**Crystals of three elements: formation energy and mean nearest-neighbour distance**

Here we look at 9 crystals of three elements. For each of them the table gives the formation energy and mean nearest-neighbour distance, calculated with PBE in VASP 6.6.1.

<table>
<tr><th>crystal</th><th>structure</th><th>formation energy (eV/atom)</th><th>mean nearest-neighbour distance (Å)</th></tr>
<tr><td>EuPd2Ge2</td><td>P4/nmm</td><td>-0.745</td><td>2.6826</td></tr>
<tr><td>TaMoN2</td><td>R-3m</td><td>-0.458</td><td>2.1848</td></tr>
<tr><td>MgCdTe2</td><td>Cm</td><td>-0.663</td><td>2.8293</td></tr>
<tr><td>LiMgCd</td><td>half-Heusler</td><td>0.066</td><td>2.8189</td></tr>
<tr><td>Sr2I2O</td><td>Cmmm</td><td>-2.015</td><td>2.9128</td></tr>
<tr><td>NaNbO2</td><td>R-3m</td><td>-2.059</td><td>2.2205</td></tr>
<tr><td>Sc2GeTe4</td><td>R-3m</td><td>-0.290</td><td>2.8228</td></tr>
<tr><td>MgHg7O8</td><td>P3m1</td><td>-0.459</td><td>2.2049</td></tr>
<tr><td>TiW5N6</td><td>P-31m</td><td>-0.444</td><td>2.1774</td></tr>
</table>

Of all the crystals listed, Sr2I2O has the largest mean nearest-neighbour distance, at 2.9128 Å. The smallest mean nearest-neighbour distance belongs to TiW5N6, at 2.1774 Å. In this table the mean nearest-neighbour distance and the formation energy show no clear relation to each other. NaNbO2 and MgHg7O8 have nearly the same mean nearest-neighbour distance (2.2205 Å and 2.2049 Å), but clearly different formation energies: -2.059 eV/atom and -0.459 eV/atom.